**Crystals that contain germanium and their band gaps**

For 7 crystals that contain germanium we ran HSE06 calculations in VASP. The table shows the resulting band gaps. We did not relax the structures with the same method. They had already been relaxed with PBEsol. Unlike the other columns, the mean atomic mass is taken from the formula and not from the calculations.

| crystal | mean atomic mass (u) | band gap (eV) |
|---|---|---|
| Ru2Os2GeSn3 (P1) | 126.42 | 0.4 |
| Ru3WGe4 (R3) | 97.20 | 0.0 |
| CuGe (P2_13) | 68.09 | 0.0 |
| Si2Ge3Sn (C222_1) | 65.46 | 1.0 |
| HfGeN2O (Cm) | 59.03 | 4.0 |
| HfSiGeN4 (Pm) | 47.89 | 3.3 |
| SiGe5N8 (R-3m) | 35.95 | 3.5 |

The mean band gap is 3.6 eV for the 3 crystals that contain nitrogen and 0.3 eV for all others. If you compare pairs of crystals, the one with the larger band gap mostly has the lower mean atomic mass. An example that breaks the pattern: Ru2Os2GeSn3 (band gap 0.4 eV, mean atomic mass 126.42 u) and CuGe (band gap 0.0 eV, mean atomic mass 68.09 u). Although the band gap of Ru2Os2GeSn3 is larger, its mean atomic mass is higher.